# Crystals of space group R32: band gaps

This table collects calculated band gaps for 9 crystals of space group R32. The calculations were carried out in VASP 6.6.1 with r2SCAN. Prior to the calculations reported here, each structure was relaxed with PBE. The mean atomic mass in the table is not a calculated result, as it follows directly from the chemical formula.

| crystal | band gap (eV) | mean atomic mass (u) |
|---|---|---|
| SnPbO3 | 1.8 | 75 |
| SrZrAl2O6 | 3.9 | 33 |
| BaZrAl2O6 | 3.5 | 38 |
| SrLaSn2O6 | 0.0 | 56 |
| LaIn3B4O12 | 3.9 | 36 |
| CaZrAl2O6 | 4.2 | 28 |
| Mn2FeTe3 | 0.0 | 91 |
| Cr3Mo3Si2 | 0.0 | 63 |
| MgZrAl2O6 | 4.3 | 27 |

Going down the group in the series MgZrAl2O6 4.3 eV, CaZrAl2O6 4.2 eV, SrZrAl2O6 3.9 eV, BaZrAl2O6 3.5 eV, the band gap goes down at every step. The data suggest that the mean atomic mass tends to decrease as the band gap increases, even if not every crystal follows this. SnPbO3 goes against this. Its band gap is larger than that of SrLaSn2O6 (1.8 eV against 0.0 eV), yet its mean atomic mass is higher (75 u against 56 u). Taking the 4 crystals that contain zirconium on their own gives a mean band gap of 4.0 eV, while the rest of the table averages 1.1 eV.